Crystals with the zinc-blende structure: elastic constant C11 and mean nearest-neighbour distance

Listed below are 10 crystals with the zinc-blende structure with their elastic constant C11 and mean nearest-neighbour distance, as obtained from r2SCAN calculations in VASP.

\begin{tabular}{lrr}
\hline
crystal & C11 (GPa) & mean nearest-neighbour distance (Å) \\
\hline
HgTe & 50.4 & 2.848 \\
GaGe & 57.0 & 2.472 \\
TlAs & 63.6 & 2.713 \\
CdS & 73.4 & 2.548 \\
MgS & 76.6 & 2.448 \\
ZnSe & 90.7 & 2.453 \\
PdSi & 98.5 & 2.343 \\
HgO & 98.9 & 2.269 \\
TaGe & 111.2 & 2.521 \\
InN & 177.2 & 2.167 \\
\hline
\end{tabular}

Where the mean nearest-neighbour distance is larger, the elastic constant C11 is mostly lower. An exception is TaGe: its mean nearest-neighbour distance is larger than that of MgS (2.521 Å against 2.448 Å), but its elastic constant C11 is higher (111.2 GPa against 76.6 GPa).